Calculated defect formation energy and outward shift of the neighbours in point defects in crystals that contain arsenic

Calculations with PET-OMat-S in UPET gave defect formation energy and outward shift of the neighbours for 19 point defects in crystals that contain arsenic. The table collects the results.

| crystal | crystal structure | defect | defect formation energy (eV) | mean outward shift of neighbours (Å) |
|---|---|---|---|---|
| Al3Ga2SbAs4 | R3m | As vacancy (site 2 of 4), cell of 29 atoms | 3.8 | −0.188 |
| Al2AsP | P-4m2 | Al-on-As antisite, cell of 32 atoms | 3.6 | 0.114 |
| FeAs2 | Pnnm | As-on-Fe antisite, cell of 24 atoms | 3.4 | 0.200 |
| Al3GaAsP3 | Cm | P vacancy (next to 2 Al and 2 Ga), −1% biaxial strain in the (001) plane, cell of 31 atoms | 3.3 | −0.189 |
| ScGaInAs3 | P3m1 | Sc vacancy, cell of 23 atoms | 3.3 | 0.193 |
| Nb2AsP | Imm2 | Nb vacancy (next to 2 As and 4 P), cell of 35 atoms | 3.2 | −0.025 |
| AlGaSbAs | R3m | As vacancy, cell of 27 atoms | 2.8 | −0.150 |
| Al2Ga2As3P | Cm | Ga-on-As antisite (site 3 of 3), cell of 32 atoms | 2.7 | 0.039 |
| AlAs | Cmc2_1 | As vacancy, −1% biaxial strain in the (10-10) plane, cell of 31 atoms | 2.5 | −0.252 |
| CeZnAgAs2 | P3m1 | Ag-on-As antisite (4-fold site), cell of 30 atoms | 2.3 | 0.052 |
| Nb2AsC | P6_3/mmc | As-on-C antisite, cell of 32 atoms | 2.3 | 0.235 |
| Ga2In4As3P3 | Cm | P-on-Ga antisite (next to 1 As and 3 P), cell of 36 atoms | 2.1 | 0.000 |
| BaSrIn4As4 | P-3m1 | As vacancy (site 2 of 2), cell of 29 atoms | 2.1 | −0.300 |
| Ga3As2P | Imm2 | As-on-Ga antisite (next to 2 As and 2 P), cell of 30 atoms | 2.0 | 0.134 |
| GaInAsP | P3m1 | In-on-As antisite (next to 1 Ga and 3 In), cell of 32 atoms | 1.9 | 0.132 |
| In2Pt10AsP | Pmmm | As-on-In antisite, cell of 28 atoms | 1.7 | −0.024 |
| Al2Ga3Sb3As2 | R3m | Sb-on-Al antisite (next to 4 Sb), cell of 30 atoms | 1.7 | 0.260 |
| Na2Zn2SbAs | P4mm | Zn-on-Na antisite (9-fold site), cell of 24 atoms | 1.6 | −0.040 |
| Al4Ga2Sb5As | P3m1 | Ga-on-Al antisite (site 3 of 4), cell of 36 atoms | 0.2 | 0.016 |

The defect formation energy ranges from 0.2 eV for the Ga-on-Al antisite in Al4Ga2Sb5As to 3.8 eV for the As vacancy in Al3Ga2SbAs4. In this table the outward shift of the neighbours and the defect formation energy show no clear relation.

No charged defects are considered. The energies assume atoms are exchanged with the pure elements.